For 15 crystals that contain molybdenum, the bulk modulus, Poisson's ratio, formation energy and volume per atom below were calculated with SevenNet-l3i5 in SevenNet 0.13.0.

| crystal | structure | bulk modulus (GPa) | Poisson's ratio | formation energy (eV/atom) | volume per atom (Å³) |
|---|---|---|---|---|---|
| WMo3 | P2/m | 279.9 | 0.4099 | -0.0335 | 16.01 |
| W2Mo5 | C2/m | 281.6 | 0.4081 | -0.0348 | 16.01 |
| NiMo | P4/mmm | 280.7 | 0.4046 | -0.0168 | 13.17 |
| Ta2MoCN2 | Amm2 | 331.1 | 0.3966 | -0.7236 | 11.50 |
| NbW2Mo2 | Cm | 258.7 | 0.3912 | -0.0878 | 16.41 |
| TaMoN | P3m1 | 271.9 | 0.3803 | -0.5099 | 12.77 |
| VMoC | R3m | 223.6 | 0.3710 | -0.2609 | 11.92 |
| TiMoN2 | P-3m1 | 268.1 | 0.3577 | -0.9710 | 10.13 |
| Mo2AlC | P-6m2 | 219.1 | 0.3475 | -0.1256 | 13.41 |
| CrAlMo | I4mm | 170.8 | 0.3475 | -0.1246 | 13.95 |
| Zr2MoN3 | Immm | 256.9 | 0.3405 | -1.1964 | 11.76 |
| MoP2 | Cmc2_1 | 167.2 | 0.3357 | -0.5650 | 14.92 |
| TiMoSi2 | Pmn2_1 | 169.7 | 0.3351 | -0.5825 | 14.56 |
| Ti3MoN2 | Imm2 | 203.0 | 0.3107 | -1.1121 | 12.40 |
| ZrMoSe8 | P422 | 32.4 | 0.2754 | -0.5238 | 23.91 |

WMo3 has the highest Poisson's ratio in the table (0.4099), and ZrMoSe8 has the lowest (0.2754). As a rule, a higher bulk modulus goes with a higher Poisson's ratio in this table.

One exception: Ta2MoCN2 has a higher bulk modulus than WMo3 (331.1 GPa against 279.9 GPa), while its Poisson's ratio is lower (0.3966 against 0.4099). Likewise, Ti3MoN2 has a higher bulk modulus than MoP2 (203.0 GPa against 167.2 GPa), while its Poisson's ratio is lower: 0.3107 against 0.3357. Mean Poisson's ratio: 0.4031 for the 3 crystals that contain tungsten, 0.3502 for the rest.